Here, 8 point defects in crystals that contain niobium are listed with their distance to the site's neighbours and density of states near the Fermi level. Each value was computed with PBEsol in VASP.

<table>
<tr><th>crystal</th><th>crystal structure</th><th>defect</th><th>mean distance to neighbours (Å)</th><th>DOS within 0.4 eV of the Fermi level (states/eV per atom)</th></tr>
<tr><td>Ta5NbN6</td><td>P-62m</td><td>16.7% C</td><td>2.138</td><td>0.12</td></tr>
<tr><td>Hf4NbC5</td><td>I4/mmm</td><td>10% O</td><td>2.318</td><td>0.22</td></tr>
<tr><td>NbSi2</td><td>I4/mmm</td><td>Re-doped, cell of 27 atoms</td><td>2.650</td><td>0.30</td></tr>
<tr><td>Nb3AsP2</td><td>Imm2</td><td>16.7% Pb</td><td>2.725</td><td>0.31</td></tr>
<tr><td>Nb3MoN4</td><td>P-6m2</td><td>6.25% C</td><td>2.180</td><td>0.34</td></tr>
<tr><td>Hf3NbN4</td><td>Pm-3m</td><td>6.25% Se</td><td>2.510</td><td>0.34</td></tr>
<tr><td>HfNb2Mo3N6</td><td>P-6m2</td><td>4.17% C</td><td>2.167</td><td>0.41</td></tr>
<tr><td>NbCrN</td><td>P4/nmm</td><td>12.5% Bi</td><td>2.411</td><td>0.45</td></tr>
</table>

NbCrN with 12.5% Bi has a density of states near the Fermi level of 0.45 states/eV per atom. This is the highest density of states near the Fermi level in the table. Ta5NbN6 with 16.7% C has the lowest density of states near the Fermi level, at 0.12 states/eV per atom. I could not find a clear trend between the distance to the site's neighbours and the density of states near the Fermi level in this table.